For 19 crystals that contain sulfur, the table gives the band gap, effective electron mass and mean nearest-neighbour distance as obtained from r2SCAN calculations carried out with VASP. The column with the mean atomic mass is taken from the formula of each crystal rather than computed.

```
crystal,mean atomic mass (u),band gap (eV),electron mass (mₑ),mean nearest-neighbour distance (Å)
In2Cu2TeS3 (C2),73,0.356,0.07,2.39
CdHgS2 (Pmc2_1),94,0.680,0.08,2.55
Cd2SeS (P-4m2),84,1.215,0.12,2.58
Zn5TeSe3S (Imm2),72,1.601,0.14,2.45
Pb4TeSeS2 (Fmm2),137,0.799,0.17,2.93
Mg5Hg3SeS7 (P3m1),64,0.946,0.20,2.48
GePbTeS (R3m),110,0.885,0.21,2.82
Mg4ZnSe2S3 (Imm2),42,3.146,0.24,2.43
Mg3ZnS4 (P3m1),33,3.312,0.26,2.40
Hf2Sn2SeS7 (Cm),75,0.598,0.27,2.55
AgSbS3 (C2/m),65,1.088,0.27,2.40
CdPb3S4 (Pmmm),108,0.333,0.30,2.86
In2SeS (Pmn2_1),85,1.558,0.33,2.57
ZnAl4As4S (R3m),51,1.821,0.34,2.40
K2Na2H4SeS3 (Cm),25,3.518,0.37,1.87
Mg4SnSe3S2 (R-3m),52,1.294,0.39,2.71
ZrHfSN2 (Cm),66,1.283,0.60,2.22
Cs2MnS2 (Ibam),77,2.017,0.75,2.90
ScGaAg2S4 (I-42m),57,1.716,1.06,2.38
```

The largest mean nearest-neighbour distance in the table belongs to Pb4TeSeS2 (2.93 Å), the smallest to K2Na2H4SeS3 (1.87 Å). There is a general tendency in the table for the mean atomic mass to be higher when the mean nearest-neighbour distance is larger. An exception is found in Mg4ZnSe2S3 and ZrHfSN2, where the crystal with the larger mean nearest-neighbour distance, Mg4ZnSe2S3 (2.43 Å against 2.22 Å), has the lower mean atomic mass, 42 u against 66 u. With 2.93 Å and 2.90 Å, Pb4TeSeS2 and Cs2MnS2 are close in mean nearest-neighbour distance, yet their mean atomic mass is 137 u and 77 u respectively.